Calculated values of densities of states near the Fermi level follow for 9 crystals that contain bismuth. Method: r2SCAN. Program: VASP. The crystal structures were relaxed beforehand with PBE. Note on the mass column: it is taken from the formula and was not calculated.

```
crystal,structure,mean atomic mass (u),DOS within 0.2 eV of the Fermi level (states/eV per atom)
Ga4BiSb3,P-43m,106.64,0.010
Al4Bi2SbP,P3m1,84.83,0.031
TaBiC2,P3m1,103.49,0.327
Y2GaSn2Bi,Amm2,115.66,0.342
Tb2BiO2,I4/mmm,111.77,0.545
Hg3Bi2,Pn-3m,203.95,0.559
InCoAu2Bi,P3m1,155.33,0.577
InNi2Bi,Pmn2_1,110.30,0.633
BiSbTe3,Immm,142.71,0.636
```

Sorting by mean atomic mass roughly sorts by density of states near the Fermi level too. A higher mean atomic mass mostly means a higher density of states near the Fermi level. Compare Y2GaSn2Bi and InNi2Bi. Mean atomic mass: 115.66 u and 110.30 u. Density of states near the Fermi level: 0.342 states/eV per atom and 0.633 states/eV per atom. So Y2GaSn2Bi has the higher mean atomic mass but the lower density of states near the Fermi level. Hg3Bi2 and BiSbTe3 are another exception. Hg3Bi2 has the higher mean atomic mass (203.95 u against 142.71 u), but its density of states near the Fermi level is lower (0.559 states/eV per atom against 0.636 states/eV per atom). For crystals that contain antimony (3 of them), the average density of states near the Fermi level is 0.226 states/eV per atom. For the others it is 0.497 states/eV per atom. BiSbTe3 has the highest density of states near the Fermi level in the table, at 0.636 states/eV per atom. Ga4BiSb3 has the lowest, at 0.010 states/eV per atom.